## Calculated density of states near the Fermi level and Fermi velocity of crystals of three elements

Listed: 10 crystals of three elements, with their density of states near the Fermi level and Fermi velocity from PW91 calculations in FLEUR. Structural relaxation was done separately, with PBE. The mean atomic mass is not a calculated result. It follows from the formula.

| crystal | mean atomic mass (u) | DOS within 0.2 eV of the Fermi level (states/eV per atom) | mean Fermi velocity (×10⁵ m/s) |
|---|---|---|---|
| Li2CuSn (Heusler) | 49.0 | 0.303 | 10.24 |
| CaInAu2 (Heusler) | 137.2 | 0.381 | 9.36 |
| AuRhSn2 (P-3m1) | 134.3 | 0.474 | 7.75 |
| WMoN2 (P-3m1) | 77.0 | 0.451 | 7.18 |
| ZrWN2 (R-3m) | 75.8 | 0.475 | 5.94 |
| GeSiC2 (P4/mmm) | 31.2 | 0.349 | 5.34 |
| Cd2TeSe (R-3m) | 107.8 | 0.316 | 4.47 |
| CuIrW2 (Pmm2) | 155.9 | 0.663 | 3.99 |
| AlFeNi2 (P4/mmm) | 50.1 | 0.803 | 3.14 |
| TiAl2Ag (P3m1) | 52.4 | 0.947 | 2.31 |

Of all entries, TiAl2Ag has the highest density of states near the Fermi level and Li2CuSn the lowest: 0.947 states/eV per atom and 0.303 states/eV per atom. In most cases, the crystal with the higher density of states near the Fermi level has the lower Fermi velocity. AuRhSn2 and Cd2TeSe go against this. AuRhSn2 has the higher density of states near the Fermi level (0.474 states/eV per atom against 0.316 states/eV per atom), yet its Fermi velocity is higher: 7.75 ×10⁵ m/s against 4.47 ×10⁵ m/s.